The density and formation energy below were calculated for 10 crystals of space group Pm with PBE, using VASP 6.6.1.

```
crystal       density (g/cm³)  formation energy (eV/atom)
MnCoBi3Sb                9.91                      0.1157
MnFeCoNi2                8.24                      0.0440
Ni7PdSiGe7               7.86                     −0.3355
Si3Pb3N8                 6.79                      0.1873
Ba2ZnCdSe2O2             5.45                     −1.5619
Zn7HgSe4S4               5.05                     −0.6603
Al2Ga7InAs10             4.82                     −0.3488
Al3InAsPN2               3.98                     −0.4624
Li5In3O4                 3.95                     −1.2494
Mg5ZnSe5S                3.31                     −1.1674
```

MnCoBi3Sb has the highest density in the table, 9.91 g/cm³, and Mg5ZnSe5S the lowest density, 3.31 g/cm³. Crystals with a higher density mostly have a higher formation energy as well. Compare Ba2ZnCdSe2O2 and Al3InAsPN2: the density of Ba2ZnCdSe2O2 is higher (5.45 g/cm³ against 3.98 g/cm³), but its formation energy is lower (−1.5619 eV/atom against −0.4624 eV/atom). The density averages 4.25 g/cm³ among the 3 crystals that contain indium and 6.66 g/cm³ among the rest. Similar density does not mean similar formation energy: Al3InAsPN2 and Li5In3O4 have 3.98 g/cm³ and 3.95 g/cm³, but −0.4624 eV/atom and −1.2494 eV/atom.

As usual for PBE, volumes come out a little larger than measured and densities a little lower.